## On the change in volume per atom, substitution energy and maximum gap near the Fermi level of point defects in crystals that contain sulfur

We calculated the change in volume per atom, substitution energy and maximum gap near the Fermi level of 15 point defects in crystals that contain sulfur with r2SCAN+rVV10, using the unnamed plane-wave code, and the results are given below.

\begin{tabular}{lrrrrr}
\hline
crystal & crystal structure & defect & change in volume (\%) & substitution energy (eV) & max. gap near the Fermi level (eV) \\
\hline
WS2 & P6\_3/mmc & Ge-doped, cell of 24 atoms & -0.400 & 4.0 & 0.7 \\
ZnS & P6\_3mc & Cr-doped, cell of 32 atoms & 0.507 & 1.1 & 1.1 \\
Mo3TeSeS4 & Cm & P-doped, cell of 45 atoms & -0.921 & 1.7 & 0.8 \\
WMoS4 & P-3m1 & P-doped, cell of 48 atoms & -0.456 & 2.0 & 0.4 \\
GaCuHg2S4 & I-4 & Al-doped, cell of 32 atoms & -0.629 & -1.2 & 0.3 \\
SnS2 & CdI2 type & Ni-doped, cell of 27 atoms & -2.171 & 1.2 & 1.0 \\
GeS2 & P4\_2/nmc & Te-doped, cell of 24 atoms & 3.573 & 1.0 & 0.6 \\
W2SeS3 & P-3m1 & Br-doped, cell of 36 atoms & 0.057 & 1.4 & 0.3 \\
Hf2SnSe3S3 & P3m1 & In-doped, cell of 36 atoms & -1.002 & 0.5 & 0.7 \\
Cu2ZnSnS4 & I-4 & Ge-doped, cell of 32 atoms & 2.220 & 2.6 & 0.3 \\
Sb2S3 & Pnma & Se-doped, cell of 40 atoms & -0.317 & 2.2 & 0.5 \\
GeS & Pnma & I-doped, cell of 32 atoms & 2.276 & 1.5 & 1.2 \\
HfS2 & CdI2 type & Re-doped, cell of 27 atoms & -1.589 & 4.9 & 0.9 \\
WMo3Se3S5 & Cm & Re-doped, cell of 24 atoms & -0.348 & 1.9 & 0.6 \\
ZnCu2GeS4 & I-42m & Cd-doped, cell of 40 atoms & 1.316 & 0.4 & 0.8 \\
\hline
\end{tabular}

The values showed no evident connection between change in volume per atom and substitution energy. Te-doped GeS2 had the largest change in volume per atom, 3.573 %, and Ni-doped SnS2 the smallest, -2.171 %. Across the table, the 3 crystals that contain germanium had a mean change in volume per atom of 2.388 %, and the others one of -0.421 %. The defects were neutral, and their energies were for atoms exchanged with the pure elements.